# Calculated band gaps of crystals that contain tungsten

For 11 crystals that contain tungsten, the band gaps were calculated in ABINIT at the PBE level and are listed in the table. Structure relaxation was done earlier, with PBE+D3(BJ). Unlike the other columns, the mean atomic mass needs no calculation and follows from the formula.

```
crystal   structure  band gap (eV)  mean atomic mass (u)
WMoS4         P-6m2           0.80                  68.0
WS3          P4/nmm           0.00                  70.0
WSnS4         P-6m2           0.00                  71.8
W3MoS8        P-6m2           0.82                  75.3
WMoSeS3        P3m1           0.74                  75.8
TaW3S8        P-6m2           0.00                  82.4
WS2        P6_3/mmc           0.88                  82.7
WMoSe2S2      P-3m1           0.29                  83.6
PtWS4         P-6m2           0.00                  84.5
TaWSe2S2      P-6m2           0.00                  97.8
W2TeSe3        P3m1           0.73                 122.0
```

The mean atomic mass hardly separates TaW3S8 (82.4 u) from WS2 (82.7 u). The band gap does, at 0.00 eV against 0.88 eV. We see no clear link between the mean atomic mass and the band gap among these crystals. Band gaps from PBE typically underestimate the measured ones.